The maximum atomic spin moment and density of states near the Fermi level shown for the following 8 films that contain cobalt were obtained by calculation, with LDA as the method and VASP 6.6.1 as the code. These calculations start from structures that had already been relaxed with PBEsol.

| crystal | crystal structure | film | max. spin moment of an atom (μB) | DOS within 0.2 eV of the Fermi level (states/eV per atom) |
|---|---|---|---|---|
| CoNi(11-20) | WC type | 8.6 Å | 1.85 | 1.47 |
| CoRuSiGe(100) | P2_1 | 4.6 Å | 0.00 | 1.08 |
| Fe2CoNi(110) | P4/mmm | 8.1 Å | 2.82 | 0.96 |
| Al2Co(11-20) | CdI2 type | 5.5 Å | 0.82 | 0.94 |
| AlCo(001) | C2/m | 15.5 Å | 0.30 | 0.92 |
| CoSi(110) | CsCl type | 11.7 Å | 0.40 | 0.78 |
| MnCdCoSi(110) | P4mm | 7.8 Å | 2.85 | 0.76 |
| La2Co2Se2O3(100) | I4/mmm | 6.0 Å | 1.76 | 0.62 |

The maximum atomic spin moment does not follow the density of states near the Fermi level in any clear way across this set. Among these crystals, MnCdCoSi(110) has the largest maximum atomic spin moment (2.85 μB) and CoRuSiGe(100) the smallest (0.00 μB).